Calculated gap between filled and empty levels, defect formation energy and outward shift of the neighbours for tellurium vacancies in crystals that contain sulfur

Below, the table shows the gap between filled and empty levels, defect formation energy and outward shift of the neighbours of 10 tellurium vacancies in crystals that contain sulfur, as we calculate them with PBEsol in VASP.

```
crystal,crystal structure,defect,gap between filled and empty levels (eV),defect formation energy (eV),mean outward shift of neighbours (Å)
Zn3Te2S,P3m1,"Te vacancy (site 2 of 4), cell of 35 atoms",0.2,2.93,-0.38
Mg6Te4SeS,C2/m,"Te vacancy (site 2 of 2), cell of 35 atoms",0.4,2.80,-0.13
Cd5Te4S,R3m,"Te vacancy (site 4 of 4), cell of 29 atoms",0.4,2.49,-0.44
Mg3CdTeS3,P3m1,"Te vacancy, cell of 31 atoms",0.7,2.46,-0.10
Hf4Te4SeS3,–,"Te vacancy (site 2 of 2), sheet, cell of 35 atoms",0.0,2.21,0.33
Pb2TeS,R-3m,"Te vacancy, cell of 27 atoms",0.2,2.06,-0.11
Cd5Te2SeS2,R3m,"Te vacancy (site 1 of 2), cell of 29 atoms",0.2,2.01,-0.41
Al4TeSeS2,–,"Te vacancy, sheet, cell of 31 atoms",1.3,1.78,-0.33
Sb4Te4SeS,–,"Te vacancy (site 1 of 4), sheet, cell of 19 atoms",0.1,1.67,-0.17
Sb2TeSeS,–,"Te vacancy (6-fold site), sheet, cell of 19 atoms",0.4,1.47,-0.16
```

In this table, the defect formation energy and the gap between filled and empty levels show no clear relation. The 6 crystals that contain selenium have a mean defect formation energy of 1.99 eV, while the others average 2.49 eV.